## Table of volume per atom and elastic constant C12 for crystals of space group R-3m

Calculated values of the volume per atom and elastic constant C12 follow for 13 crystals of space group R-3m. The method is PBEsol, and the program is VASP 6.6.1.

```
crystal      volume per atom (Å³)  C12 (GPa)
KYTe2                        34.3      15.94
SrAs2C                       33.1      23.83
MgHgO2                       13.3      49.67
LaTlSe2                      30.8      23.21
LiAgF2                       11.7      37.47
Cu7AgO4                      13.2     133.15
GeSb2Te2Se2                  26.0      21.82
K5ICl4                       32.7       9.47
RbScSe2                      26.7      22.81
ScAl2InN4                    10.1     130.19
In2BrCl                      32.4      15.87
MgZrN2                       11.3     100.08
LiYTe2                       27.5      20.64
```

- Highest value of volume per atom: KYTe2, 34.3 Å³. Lowest value: ScAl2InN4, 10.1 Å³.
- In most cases, a crystal whose elastic constant C12 is higher has a smaller volume per atom.
- An exception: SrAs2C, with a higher elastic constant C12 than LiYTe2 (23.83 GPa against 20.64 GPa), has a volume per atom of 33.1 Å³, which is larger than the 27.5 Å³ of LiYTe2.